## Point defects in crystals that contain oxygen and their calculated maximum atomic spin moment and maximum gap near the Fermi level

The following table gives calculated values of maximum atomic spin moment and maximum gap near the Fermi level for 17 point defects in crystals that contain oxygen. The calculations were carried out in GPAW at the revPBE level. The geometries entering the calculations had been obtained earlier by relaxation with PBEsol.

| crystal | crystal structure | defect | max. spin moment of an atom (μB) | max. gap near the Fermi level (eV) |
|---|---|---|---|---|
| ZrHfO4 | P2_1/m | Hf vacancy, cell of 23 atoms | 0.42 | 3.265 |
| Li2MnO2 | P-3m1 | 25% N | 4.33 | 0.561 |
| Si2GeSnO8 | Cmmm | Bi-doped, cell of 48 atoms | 0.21 | 0.940 |
| RbTaO3 | C2/m | 8.33% N | 0.25 | 2.300 |
| Zr3HfO8 | Pmm2 | Nb-doped, cell of 24 atoms | 0.72 | 3.246 |
| YTaO4 | P2/c | Ta interstitial, cell of 25 atoms | 0.35 | 2.507 |
| ZrHfGe2O8 | I-4 | Ge vacancy (site 1 of 2), cell of 23 atoms | 0.43 | 3.297 |
| MgTiB2O6 | R-3 | 25% Cu | 0.63 | 1.588 |
| In2SiGeO7 | Cm | In vacancy, cell of 32 atoms | 0.35 | 2.260 |
| Na3VO4 | I-42m | Hf-doped, +2.4% biaxial strain in the (001) plane, cell of 32 atoms | 0.12 | 3.808 |
| ZnHgSeSO8 | Pm | F-doped, cell of 24 atoms | 0.14 | 1.668 |
| MgZn4O5 | Cm | Zn vacancy (site 3 of 4), cell of 29 atoms | 0.16 | 1.481 |
| ScAl2GaO6 | Cm | Al vacancy (site 2 of 2), cell of 29 atoms | 0.44 | 3.530 |
| HfTi3O8 | P2/m | 6.25% Cl | 0.35 | 1.821 |
| ScAlIn2O6 | R3 | In vacancy (site 2 of 2), cell of 39 atoms | 0.27 | 2.724 |
| MgZn2O3 | P31m | Zn vacancy (site 2 of 2), cell of 35 atoms | 0.18 | 1.849 |
| HfSO | P2_13 | As-doped, cell of 24 atoms | 0.24 | 1.785 |

No evident connection between the maximum gap near the Fermi level and the maximum atomic spin moment can be read from the table. Within the table, Li2MnO2 with 25% N has the largest maximum atomic spin moment, at 4.33 μB, while Hf-doped Na3VO4 has the smallest, at 0.12 μB.